The mean nearest-neighbour distance and surface energy of films that contain thallium

The table lists the mean nearest-neighbour distance and surface energy of 9 films that contain thallium, calculated with SevenNet-0 in SevenNet.

```
crystal	crystal structure	film	mean nearest-neighbour distance (Å)	surface energy (J/m²)
YMgTl(10-10)	P-62m	12.9 Å	3.01	0.808
YTlS2(11-20)	R-3m	5.9 Å	2.79	0.700
Tl2Au(101)	I4/mcm	9.1 Å	2.93	0.193
V2Tl4O7(10-10)	P-3m1	5.3 Å	1.99	0.182
TlBiTe2(10-10)	R-3m	5.3 Å	3.07	0.154
TlCu2Te2(101)	I4/mmm	7.8 Å	2.68	0.138
Tl2Ag2AsCl(100)	Pmn2_1	4.6 Å	2.67	0.133
GaTlSe2(100)	I4/mcm	11.9 Å	2.67	0.089
Tl2CdSnTe4(100)	I-42m	13.0 Å	3.01	0.057
```

The values of mean nearest-neighbour distance and surface energy in the table appear unrelated. The mean nearest-neighbour distance of TlBiTe2(10-10), 3.07 Å, is the largest in the table, and that of V2Tl4O7(10-10), 1.99 Å, is the smallest.